Here are 14 crystals that contain aluminium. The columns show volume per atom, elastic constant C44 and density. These are calculated values. The method is PET-MAD-S 1.6, and the program is UPET.

```
crystal              volume per atom (Å³)  C44 (GPa)  density (g/cm³)
AlGa4Sb5 (R3m)                     29.035      24.28             5.23
Al4Sb3As (P3m1)                    27.861      24.56             4.08
Sc2AlGaAs4 (P4/mmm)                19.956      24.61             5.06
Al5Sb2As2P (R3m)                   24.949      31.67             3.72
AlIn2Sb2N (I-4m2)                  25.538      34.10             5.57
Al5AsP4 (R3m)                      20.985      40.51             2.64
Al7AsP6 (R3m)                      20.845      40.85             2.56
AlCu2Ag (P-3m1)                    13.949      44.51             7.80
Al5In2BN8 (P3m1)                   11.114      71.27             4.55
AlPt7 (Fm-3m)                      15.082      79.57            19.17
V2Al (I4/mmm)                      14.068      84.25             5.07
Ti2TaAl10W3 (P4mm)                 15.414      89.10             7.39
Ti3AlB2 (P6_3/mmc)                 13.802      92.74             3.85
TaAlRu2 (P4/mmm)                   14.645      98.05            11.62
```

The top value of the elastic constant C44 belongs to TaAlRu2: 98.05 GPa. The bottom value belongs to AlGa4Sb5: 24.28 GPa. The elastic constant C44 and the volume per atom tend to move in opposite directions. A higher elastic constant C44 usually comes with a smaller volume per atom.

Ti2TaAl10W3 and AlCu2Ag break this trend. Ti2TaAl10W3 has the higher elastic constant C44 of the two, 89.10 GPa against 44.51 GPa. Yet its volume per atom is larger: 15.414 Å³ against 13.949 Å³. TaAlRu2 and Al5In2BN8 likewise go against the tendency. The elastic constant C44 of TaAlRu2 is 98.05 GPa, and that of Al5In2BN8 is 71.27 GPa. The higher elastic constant C44 belongs to TaAlRu2. Even so, TaAlRu2 has the larger volume per atom. Its value is 14.645 Å³, compared with 11.114 Å³ for Al5In2BN8. 4 of the crystals contain antimony. Their mean elastic constant C44 is 28.65 GPa. For the others it is 66.55 GPa. AlGa4Sb5 and Sc2AlGaAs4 are close in elastic constant C44, with 24.28 GPa and 24.61 GPa. They differ clearly in volume per atom. The values are 29.035 Å³ and 19.956 Å³.